**Calculated band gaps for crystals of space group R3m that contain oxygen**

Below are the band gaps of 11 crystals of space group R3m that contain oxygen. They were calculated with GPAW, using LDA. The crystal structures had been relaxed with r2SCAN before these calculations. Mean atomic masses were taken from the formulas and did not come from the calculations.

| crystal | band gap (eV) | mean atomic mass (u) |
|---|---|---|
| SrHfO2 | 0.396 | 74.53 |
| RuBiO3 | 0.000 | 71.61 |
| TiBiO3 | 0.000 | 60.97 |
| ScBiO3 | 0.991 | 60.39 |
| In2O3 | 0.503 | 55.53 |
| KGeAsO | 0.438 | 50.66 |
| CsClO3 | 5.215 | 43.27 |
| Ga2O3 | 1.889 | 37.49 |
| KAsCO | 2.505 | 35.51 |
| MgAlInO4 | 2.590 | 32.87 |
| ScGaO3 | 1.968 | 32.54 |

Averaged over the 3 crystals that contain bismuth, the band gap was 0.330 eV. For the remaining crystals the mean was 1.938 eV. Band gap and mean atomic mass tended to move in opposite directions: where the band gap was larger, the mean atomic mass was mostly lower. CsClO3 and ScGaO3 did not follow this tendency. CsClO3 had the larger band gap of the two (5.215 eV against 1.968 eV), but its mean atomic mass of 43.27 u was higher than the 32.54 u of ScGaO3.